**Log entry: mean nearest-neighbour distance, formation energy and minimum direct gap of crystals that contain arsenic**

Calculated values, PBE in VASP: mean nearest-neighbour distance, formation energy and minimum direct gap for 9 crystals that contain arsenic, one row per crystal. The mean atomic mass is fixed by the formula, so it is not part of the calculated results.

```
crystal,structure,mean atomic mass (u),mean nearest-neighbour distance (Å),formation energy (eV/atom),minimum direct gap (eV)
Al5AsP4,I-4,33,2.39,-0.6000,1.980
Al3InAs3P,R3m,56,2.47,-0.4231,0.899
Cs2CuAsBr6,Fm-3m,88,2.92,-1.0486,1.157
Ga2AsP,C2,61,2.42,-0.3773,0.819
GaAs,zinc blende,72,2.49,-0.3494,0.155
Ga3AlAs4,Pmm2,67,2.48,-0.3819,0.527
Co2PbAs2H2O10,C2/m,37,1.63,-1.1099,0.452
BaCaYAsO6,F-43m,44,2.11,-2.5276,3.406
Ge2As2Te4S,Cm,93,2.60,-0.0174,0.184
```

I get the smallest mean nearest-neighbour distance for Co2PbAs2H2O10 (1.63 Å) and the largest mean nearest-neighbour distance for Cs2CuAsBr6 (2.92 Å). Where the mean nearest-neighbour distance is larger, the mean atomic mass is usually higher too. The rule is not strict. Al5AsP4 and Co2PbAs2H2O10 do not fit the trend: mean nearest-neighbour distance 2.39 Å against 1.63 Å, yet mean atomic mass 33 u against 37 u, so the mean atomic mass of Al5AsP4 is lower.